**Calculated densities of states near the Fermi level for crystals of four elements**

This table covers 14 crystals of four elements. It gives their densities of states near the Fermi level, calculated with SCAN. The program was VASP. The crystal structures were relaxed beforehand with a different method, PBE. Unlike the other columns, the mean atomic mass follows from the formula.

```
crystal	DOS within 0.2 eV of the Fermi level (states/eV per atom)	mean atomic mass (u)
ZrTi2MoN4 (R3m)	0.446	42.37
Sr2Ru2N3F3 (Fmm2)	0.170	47.64
TaSi3Ge2C2 (Pm)	0.168	54.31
Ba2MgIrO6 (Fm-3m)	0.860	58.72
BaRu2PbO6 (Imm2)	0.246	64.27
ScRuBi2O6 (R3)	0.399	66.00
TiTa3VC5 (I4mm)	0.391	70.17
NiPdRu2Si2 (P-6m2)	0.609	70.57
Ru2Pb2N3F3 (Fmm2)	0.215	71.56
RbTaCuN2 (P-4m2)	0.548	71.60
LaRuBi2O6 (R3)	0.374	75.39
HfNiIrSi2 (I-4m2)	0.531	97.11
In4Sb2AsP (R3m)	0.043	101.09
Rb2InAuI6 (Fm-3m)	0.218	124.41
```

The density of states near the Fermi level does not predict the mean atomic mass here. No clear tendency is visible. The density of states near the Fermi level is almost equal for Ru2Pb2N3F3 (0.215 states/eV per atom) and Rb2InAuI6 (0.218 states/eV per atom). The mean atomic mass is not: 71.56 u against 124.41 u.